**The volume per atom, density and formation energy of crystals that contain rhodium**

The table below lists the volume per atom, density and formation energy of 8 crystals that contain rhodium, all calculated at the SCAN level with GPAW.

```
crystal,structure,volume per atom (Å³),density (g/cm³),formation energy (eV/atom)
InRh,CsCl type,16.4,11.05,-0.4958
MgRh,CsCl type,14.6,7.22,-0.5359
Al3Rh,Cu3Au type,14.2,5.39,-0.6106
MnRh,CsCl type,13.8,9.49,-0.4067
RhRu,R-3m,13.6,12.49,0.0642
RhRu,WC type,13.6,12.49,0.0369
FeRh,CsCl type,13.4,9.86,-0.2945
AlRh,CsCl type,13.1,8.24,-1.3023
```

There is a general tendency for the density to be higher in those crystals whose formation energy is higher. The tendency does not hold for MgRh and AlRh. Although the formation energy of MgRh is higher (-0.5359 eV/atom as against -1.3023 eV/atom), its density of 7.22 g/cm³ is lower than the 8.24 g/cm³ of AlRh.